**Effective electron masses in a set of crystals that contain aluminium**

Below are the effective electron masses of 9 crystals that contain aluminium. They were calculated with PBE. The program was PySCF. The geometries come from an earlier relaxation with PBEsol, a separate method. The formula of each crystal gives its mean atomic mass. No calculation is involved in that value.

| crystal | mean atomic mass (u) | electron mass (mₑ) |
|---|---|---|
| InAlN2 (P3m1) | 42.5 | 0.15 |
| YScAlN3 (P3m1) | 33.8 | 0.28 |
| Al2CuAgSe4 (I-4) | 67.7 | 0.12 |
| AlN (zinc blende) | 20.5 | 0.36 |
| LaYAl2O6 (R32) | 37.8 | 1.74 |
| AlIn3B2Sb3P3 (P31m) | 70.9 | 0.18 |
| Al6Sb3AsP2 (Cm) | 55.3 | 0.15 |
| Ga3AlN4 (Pm) | 36.5 | 0.21 |
| AlIn2As3 (C222) | 80.2 | 0.03 |

No crystal in the table has an effective electron mass above that of LaYAl2O6, which is 1.74 mₑ. None has an effective electron mass below that of AlIn2As3, which is 0.03 mₑ. In most cases, the crystal with the larger effective electron mass has the lower mean atomic mass. Compare LaYAl2O6 with YScAlN3. The effective electron mass is larger for LaYAl2O6 (1.74 mₑ against 0.28 mₑ). The mean atomic mass is higher for LaYAl2O6 (37.8 u against 33.8 u). This runs against the tendency.